Sheets that contain aluminium: calculated band gap and mean nearest-neighbour distance

Below are band gap and mean nearest-neighbour distance of 8 sheets that contain aluminium. They come from PBEsol calculations run in GPAW 26.7.0.

| crystal | band gap (eV) | mean nearest-neighbour distance (Å) |
|---|---|---|
| VAlSe4 | 0.00 | 2.48 |
| AlIn5TeSe3S2 | 1.45 | 2.53 |
| AlGa4In7Te2Se10 | 1.45 | 2.55 |
| Al8Te4SeS3 | 1.04 | 2.50 |
| AlGaIn2Se6 | 1.11 | 2.48 |
| AlClO | 5.90 | 2.02 |
| Al2Ga4Se5S | 2.22 | 2.40 |
| AlGaTeSe | 1.38 | 2.51 |

Of all entries, AlClO has the largest band gap (5.90 eV). VAlSe4 has the smallest (0.00 eV). No clear pattern links the mean nearest-neighbour distance to the band gap in this set.